The table lists the change in volume per atom, density of states near the Fermi level and distance to the site's neighbours of 6 point defects in crystals that contain molybdenum, calculated with LDA in Quantum ESPRESSO.

```
crystal   crystal structure                                            defect  change in volume (%)  DOS within 0.4 eV of the Fermi level (states/eV per atom)  mean distance to neighbours (Å)
TiAl3Mo3                 R3                         V-doped, cell of 35 atoms                −0.571                                                      0.770                             2.69
Ru5Mo                 P-6m2                                            20% Co                −3.324                                                      0.994                             2.59
TiMoTe4               P-6m2  25% Sb, +1.5% biaxial strain in the (0001) plane                −1.865                                                      0.791                             2.72
Cu2Ru3Mo              P-6m2                                          16.7% Au                 2.154                                                      0.936                             2.74
Mo3Ge                 Pm-3n                                           16.7% W                 0.416                                                      0.485                             2.84
WMoB4                   R3m                        Se-doped, cell of 24 atoms                 4.652                                                      0.255                             2.12
```

Ru5Mo with 20% Co tops the table in density of states near the Fermi level with 0.994 states/eV per atom. Se-doped WMoB4 sits at the bottom with 0.255 states/eV per atom. In general, where the change in volume per atom is larger, the density of states near the Fermi level is lower. Cu2Ru3Mo with 16.7% Au and V-doped TiAl3Mo3 go the other way. Cu2Ru3Mo with 16.7% Au has the larger change in volume per atom, 2.154 % against −0.571 %, and still its density of states near the Fermi level is higher, 0.936 states/eV per atom against 0.770 states/eV per atom.